### Computed lattice parameter a, formation energy, Poisson's ratio and minimum optical phonon frequency of selected crystals of space group Cmmm that contain oxygen

Listed below are the lattice parameter a, formation energy, Poisson's ratio and minimum optical phonon frequency of 9 crystals of space group Cmmm that contain oxygen. All values were obtained from MACE-MPA-0+D3(BJ) calculations in MACE.

| crystal | a (Å) | formation energy (eV/atom) | Poisson's ratio | min. optical phonon at Γ (cm⁻¹) |
|---|---|---|---|---|
| Ba3ZrSn2O9 | 5.908 | −2.80 | 0.2488 | 77.8 |
| SnSiO4 | 6.328 | −2.29 | 0.2649 | 135.3 |
| Ba2CaTi3O9 | 5.613 | −3.31 | 0.2681 | −147.2 |
| HfGeO4 | 6.500 | −2.75 | 0.2782 | 121.2 |
| Zr3GeO8 | 6.749 | −3.06 | 0.3051 | 63.6 |
| GeTeO4 | 6.739 | −1.38 | 0.3462 | −139.8 |
| SiTeO4 | 6.659 | −1.80 | 0.3491 | 34.9 |
| SnTeO4 | 6.970 | −1.47 | 0.3517 | −113.3 |
| TaSbO4 | 7.080 | −2.25 | 0.3560 | −117.2 |

Among the listed crystals, the Poisson's ratio is highest for TaSbO4 (0.3560) and lowest for Ba3ZrSn2O9 (0.2488). Crystals with a larger lattice parameter a tend to have a higher Poisson's ratio, although not without exception. One deviation concerns Zr3GeO8 and SiTeO4: with 6.749 Å against 6.659 Å, Zr3GeO8 has the larger lattice parameter a, yet its Poisson's ratio, 0.3051, is lower than the 0.3491 of SiTeO4. Averaged over the 3 crystals that contain tellurium, the Poisson's ratio is 0.3490, while the other crystals give a mean of 0.2868. For SiTeO4 0.3491, GeTeO4 0.3462, SnTeO4 0.3517, the Poisson's ratio does not vary monotonically with the position of the exchanged element in its group. Negative frequencies in the table denote imaginary modes. Their presence indicates that the structure is not stable in this form.